Table lists 6 crystals that contain tellurium with minimum optical phonon frequency, band gap and c-axis lattice thermal conductivity at 300 K, calculated with r2SCAN in the unnamed code.

| crystal | min. optical phonon at Γ (cm⁻¹) | band gap (eV) | c-axis lattice thermal conductivity at 300 K (W/(m K)) |
|---|---|---|---|
| In2CuAgTe4 (I-4) | 39.80 | 0.44 | 3 |
| Cd3HgTe4 (P3m1) | 19.84 | 0.57 | 2 |
| MgHgTe2 (P3m1) | 27.59 | 0.62 | 2 |
| MgCd3Te2Se2 (P3m1) | 26.10 | 0.99 | 4 |
| Zn5Te2Se3 (R3m) | 32.91 | 1.04 | 8 |
| Zn5Te4Se (R3m) | 31.67 | 1.18 | 9 |

Where the band gap is larger, the c-axis lattice thermal conductivity at 300 K is mostly higher too. Exception: MgHgTe2 has the larger band gap (0.62 eV vs 0.44 eV for In2CuAgTe4), but its c-axis lattice thermal conductivity at 300 K is lower (2 W/(m K) vs 3 W/(m K)). Mean band gap: 1.07 eV for the 3 crystals that contain selenium, 0.54 eV for the others.